### Results for crystals of space group P6/mmm: mean nearest-neighbour distance and maximum zone-centre phonon frequency without LO shift

The table below lists the mean nearest-neighbour distance and maximum zone-centre phonon frequency without LO shift of 8 crystals of space group P6/mmm, calculated with PET-OMAD-S in UPET 0.3.1. The mean atomic mass is not a result of the calculations. It follows directly from the formula.

| crystal | mean nearest-neighbour distance (Å) | mean atomic mass (u) | max. phonon at Γ, no LO shift (cm⁻¹) |
|---|---|---|---|
| AuC6 | 1.658 | 38 | 1571.06 |
| NaCdC12 | 1.694 | 20 | 1467.18 |
| MoTeO6 | 1.923 | 40 | 920.80 |
| LuB2 | 2.096 | 66 | 712.58 |
| TaGa2 | 2.629 | 107 | 222.90 |
| TaAl2 | 2.643 | 78 | 400.08 |
| InAu | 2.860 | 156 | 167.70 |
| RbIn3Se2 | 3.132 | 98 | 136.91 |

Crystals with a higher maximum zone-centre phonon frequency without LO shift tend to have a smaller mean nearest-neighbour distance, although the trend is not strict. One departure from the trend: TaAl2 has a higher maximum zone-centre phonon frequency without LO shift than TaGa2 (400.08 cm⁻¹ versus 222.90 cm⁻¹), while its mean nearest-neighbour distance is larger (2.643 Å versus 2.629 Å). Of the crystals listed, RbIn3Se2 has the largest mean nearest-neighbour distance, at 3.132 Å, while AuC6 has the smallest, at 1.658 Å.